Lattice parameter a and minimum optical phonon frequency for a set of crystals of space group Fm-3m that contain oxygen

Here are the lattice parameter a and minimum optical phonon frequency I calculated for 8 crystals of space group Fm-3m that contain oxygen, using PBE as implemented in Quantum ESPRESSO. The column with the mean atomic mass needs no calculation, as it is fixed by the formula.

| crystal | mean atomic mass (u) | a (Å) | min. optical phonon at Γ (cm⁻¹) |
|---|---|---|---|
| Ba2YBiO6 | 66.85 | 8.6849 | -109 |
| Ba2CaMoO6 | 50.67 | 8.4559 | -85 |
| Ba2NiMoO6 | 52.53 | 8.1189 | 117 |
| LuScAl2O6 | 36.99 | 7.3086 | -357 |
| Ba2MgWO6 | 57.88 | 8.1912 | 114 |
| Mg2HfTiO6 | 37.10 | 7.9171 | -303 |
| Ba2TiPbO6 | 62.57 | 8.3528 | 30 |
| Sr2CaMoO6 | 40.73 | 8.3099 | -179 |

The highest minimum optical phonon frequency belongs to Ba2NiMoO6 and the lowest minimum optical phonon frequency belongs to LuScAl2O6, with values of 117 cm⁻¹ and -357 cm⁻¹. The minimum optical phonon frequency follows the mean atomic mass fairly well, in the sense that crystals whose mean atomic mass is higher mostly have a higher minimum optical phonon frequency too.

Not every pair fits, though. Ba2YBiO6 has a mean atomic mass of 66.85 u and Ba2NiMoO6 one of 52.53 u, so Ba2YBiO6 is the one with the higher mean atomic mass, and still its minimum optical phonon frequency of -109 cm⁻¹ is lower than the 117 cm⁻¹ of Ba2NiMoO6. The 5 crystals that contain barium have a mean minimum optical phonon frequency of 13 cm⁻¹, while the others average -280 cm⁻¹.

The phonon frequencies below follow the usual convention, so a negative value stands for an imaginary frequency. Any such value tells us the structure is not stable as it stands.